# Crystals of space group R3m and their minimum direct gap, shear modulus, longitudinal speed of sound and basal-plane lattice thermal conductivity at 300 K

I ran 7 crystals of space group R3m through VASP at the PBEsol level. The table gives their minimum direct gap, shear modulus, longitudinal speed of sound and basal-plane lattice thermal conductivity at 300 K.

```json
[
  {"crystal": "Mg2ZnCd2Te5", "minimum direct gap (eV)": 1.0, "shear modulus (GPa)": 14.0, "longitudinal speed of sound (km/s)": 3.448, "basal-plane lattice thermal conductivity at 300 K (W/(m K))": 4.7},
  {"crystal": "Zn5TeSeS3", "minimum direct gap (eV)": 0.2, "shear modulus (GPa)": 29.9, "longitudinal speed of sound (km/s)": 4.720, "basal-plane lattice thermal conductivity at 300 K (W/(m K))": 10.4},
  {"crystal": "Zn3CdSeS3", "minimum direct gap (eV)": 1.4, "shear modulus (GPa)": 26.9, "longitudinal speed of sound (km/s)": 4.750, "basal-plane lattice thermal conductivity at 300 K (W/(m K))": 11.9},
  {"crystal": "AlBSbAs", "minimum direct gap (eV)": 1.1, "shear modulus (GPa)": 53.4, "longitudinal speed of sound (km/s)": 5.707, "basal-plane lattice thermal conductivity at 300 K (W/(m K))": 6.8},
  {"crystal": "Zn2BeS3", "minimum direct gap (eV)": 2.8, "shear modulus (GPa)": 39.6, "longitudinal speed of sound (km/s)": 6.049, "basal-plane lattice thermal conductivity at 300 K (W/(m K))": 23.2},
  {"crystal": "Al3B2As3P2", "minimum direct gap (eV)": 0.4, "shear modulus (GPa)": 52.9, "longitudinal speed of sound (km/s)": 6.747, "basal-plane lattice thermal conductivity at 300 K (W/(m K))": 23.3},
  {"crystal": "Al4AsP3", "minimum direct gap (eV)": 2.1, "shear modulus (GPa)": 44.1, "longitudinal speed of sound (km/s)": 7.222, "basal-plane lattice thermal conductivity at 300 K (W/(m K))": 52.8}
]
```

The longitudinal speed of sound ranges from 3.448 km/s for Mg2ZnCd2Te5 to 7.222 km/s for Al4AsP3. Crystals with a higher longitudinal speed of sound mostly have a higher basal-plane lattice thermal conductivity at 300 K as well. It's a tendency, not a rule. It doesn't hold for every pair. AlBSbAs has a longitudinal speed of sound of 5.707 km/s and Zn5TeSeS3 one of 4.720 km/s. Still, the basal-plane lattice thermal conductivity at 300 K of AlBSbAs (6.8 W/(m K)) is lower than that of Zn5TeSeS3 (10.4 W/(m K)). Group the crystals by whether they contain zinc. The 4 that do have a mean longitudinal speed of sound of 4.742 km/s. The others come to 6.559 km/s.